**Calculated formation energy and mean nearest-neighbour distance of crystals of space group Pm that contain chlorine**

For 11 crystals of space group Pm that contain chlorine, we calculated formation energy and mean nearest-neighbour distance with PBEsol in VASP. The results are in the table. Mean atomic masses come from the formulas, not from the calculations.

| crystal | formation energy (eV/atom) | mean atomic mass (u) | mean nearest-neighbour distance (Å) |
|---|---|---|---|
| Na8Tl2Br2Cl3F5 | -1.970 | 47.69 | 2.47 |
| K4Na4AsPCl2 | -0.801 | 35.43 | 3.00 |
| Rb4ZnHgCl8 | -1.561 | 63.67 | 2.63 |
| Ba4ClF7 | -3.679 | 59.81 | 2.59 |
| Cs4ZnHgCl8 | -1.605 | 77.23 | 2.67 |
| Li4H8Br3ClO4 | -1.383 | 18.75 | 1.45 |
| Cd4AsPCl2 | -0.325 | 78.30 | 2.55 |
| Mg4ClF7 | -3.246 | 22.14 | 2.04 |
| LaBr2Cl | -2.299 | 83.54 | 2.99 |
| K4ZnHgCl8 | -1.540 | 50.43 | 2.59 |
| CsRbGe2Cl6 | -1.364 | 57.63 | 2.54 |

Across the table, the formation energy ranges from -3.679 eV/atom for Ba4ClF7 to -0.325 eV/atom for Cd4AsPCl2. The mean atomic mass and the formation energy show no clear relation in this table. For the 3 crystals that contain fluorine, the formation energy averages -2.965 eV/atom. The remaining crystals average -1.360 eV/atom. Down the group, the formation energy falls at each step: K4ZnHgCl8 -1.540 eV/atom, Rb4ZnHgCl8 -1.561 eV/atom, Cs4ZnHgCl8 -1.605 eV/atom.